Minimum direct gap and ionisation energy across films with (100) faces

For 13 films with (100) faces the table gives minimum direct gap and ionisation energy, each value calculated at the PBE0@PBE level with GPAW 26.7.0. The crystal structures were relaxed beforehand with PBE, and these calculations start from those structures.

```
crystal         crystal structure    film  minimum direct gap (eV)  ionisation energy (eV)
Al3Ga2As5(100)               Imm2   8.1 Å                      2.4                     6.0
CaCdF4(100)                  Pmmn   3.9 Å                      7.0                     9.6
SnPbSe2(100)               P4/nmm   6.5 Å                      2.0                     5.1
AlGa4As5(100)                 I-4  18.2 Å                      2.1                     5.0
SiO2(100)                  rutile  16.9 Å                      7.3                    10.3
YNbO4(100)                   P2_1   5.2 Å                      5.4                     8.4
Cs2Se3(100)                Cmc2_1  12.2 Å                      2.5                     5.4
NaBiSeS(100)               Pmn2_1   6.3 Å                      2.7                     5.4
SrZnPF(100)                P4/nmm   8.1 Å                      2.7                     4.8
Al2O3(100)                   C2/m  17.4 Å                      7.0                     8.6
AlB2N3(100)                 I-4m2   5.4 Å                      5.0                     7.2
AlGaWO6(100)              P-42_1m   9.2 Å                      4.0                     9.2
GeSnO4(100)                  Cmmm   6.5 Å                      3.2                     9.9
```

Looking across the table, a higher ionisation energy tends to come with a larger minimum direct gap. An exception is GeSnO4(100): its ionisation energy is higher than that of YNbO4(100) (9.9 eV against 8.4 eV), yet its minimum direct gap is smaller (3.2 eV against 5.4 eV). Likewise, if you compare Al3Ga2As5(100) with SrZnPF(100), you find that the ionisation energy of Al3Ga2As5(100) is higher, at 6.0 eV versus 4.8 eV, but the minimum direct gap of Al3Ga2As5(100) (2.4 eV) is smaller than that of SrZnPF(100) (2.7 eV). If you run down the column, SiO2(100) has the highest ionisation energy at 10.3 eV, and SrZnPF(100) has the lowest at 4.8 eV.